The table below lists minimum optical phonon frequency, volume per atom and band gap for 13 crystals of space group R-3. These are calculated values, obtained with r2SCAN using the unnamed code. Unlike the other columns, the mean atomic mass does not depend on the calculations. It is given by the formula.

| crystal | min. optical phonon at Γ (cm⁻¹) | mean atomic mass (u) | volume per atom (Å³) | band gap (eV) |
|---|---|---|---|---|
| LiNbO3 | 173.67 | 29.6 | 11.14 | 4.43 |
| MgSnO3 | 159.65 | 38.2 | 11.29 | 3.54 |
| CoSnO3 | 137.04 | 45.1 | 11.35 | 0.73 |
| ZnSnO3 | 118.42 | 46.4 | 11.40 | 2.20 |
| Na2TaNbO6 | -127.62 | 41.6 | 11.83 | 2.82 |
| CdSnO3 | 108.70 | 55.8 | 13.00 | 1.80 |
| La2TiInO6 | 59.04 | 53.7 | 13.22 | 0.64 |
| CaSnO3 | 157.67 | 41.4 | 13.37 | 3.79 |
| KTaO3 | 96.98 | 53.6 | 15.21 | 5.08 |
| Cr2S3 | 160.18 | 40.0 | 17.22 | 0.81 |
| In2S3 | 64.30 | 65.2 | 23.11 | 1.00 |
| NbGaCl6 | 13.87 | 46.9 | 27.54 | 1.38 |
| PdSnBr6 | 49.35 | 88.1 | 28.88 | 0.00 |

At the top end of the minimum optical phonon frequency column sits LiNbO3 with 173.67 cm⁻¹. At the bottom end sits Na2TaNbO6 with -127.62 cm⁻¹. In most cases, a crystal whose minimum optical phonon frequency is higher has a mean atomic mass that is lower.

CdSnO3 and Na2TaNbO6 are a case where the trend breaks. Although CdSnO3 has the higher minimum optical phonon frequency, at 108.70 cm⁻¹ versus -127.62 cm⁻¹, its mean atomic mass is higher, at 55.8 u versus 41.6 u. Averaged over the 3 entries that contain niobium, the minimum optical phonon frequency is 19.97 cm⁻¹, compared with 111.13 cm⁻¹ for the remaining ones.

If you see a negative number among the phonon frequencies, read it as an imaginary frequency. That tells you the structure is not stable as it stands.